Mean nearest-neighbour distance and surface energy of films with (010) faces

For 17 films with (010) faces, mean nearest-neighbour distance and surface energy as calculated with PET-OMat-S using UPET 0.3.1.

\begin{tabular}{lrrrr}
\hline
crystal & crystal structure & film & mean nearest-neighbour distance (Å) & surface energy (J/m²) \\
\hline
CaLa5(010) & C2/m & 7.5 Å & 3.519 & 0.70 \\
AlIn3Pt2(010) & Cmmm & 18.8 Å & 2.662 & 0.91 \\
TaW(010) & Cmme & 4.6 Å & 2.661 & 2.68 \\
Al3Cu(010) & C2/m & 7.0 Å & 2.630 & 0.99 \\
MoAs2(010) & C2/m & 4.9 Å & 2.581 & 1.31 \\
AlGaInAs3(010) & Imm2 & 6.2 Å & 2.520 & 0.59 \\
FeNi(010) & Cmmm & 10.8 Å & 2.481 & 2.37 \\
MnMo(010) & Cmmm & 4.2 Å & 2.480 & 2.58 \\
Ga4SbAs2P(010) & Cm & 8.2 Å & 2.447 & 0.50 \\
PdSi(010) & Pnma & 6.8 Å & 2.405 & 1.20 \\
MnWSi2(010) & Amm2 & 6.0 Å & 2.403 & 2.21 \\
AlInB2Sb4(010) & Cm & 4.0 Å & 2.354 & 0.31 \\
CoCuSi2(010) & Pmc2\_1 & 17.0 Å & 2.312 & 1.46 \\
CoNiSi2(010) & Pmc2\_1 & 17.5 Å & 2.267 & 2.89 \\
CrAlB3(010) & Cm & 7.3 Å & 1.896 & 2.33 \\
MgGeN2(010) & Pna2\_1 & 10.0 Å & 1.893 & 1.65 \\
SiGeO4(010) & P2\_12\_12 & 4.7 Å & 1.664 & 0.40 \\
\hline
\end{tabular}

Surface energy and mean nearest-neighbour distance show no clear relation in this table. Mean nearest-neighbour distance ranges from 1.664 Å for SiGeO4(010) to 3.519 Å for CaLa5(010).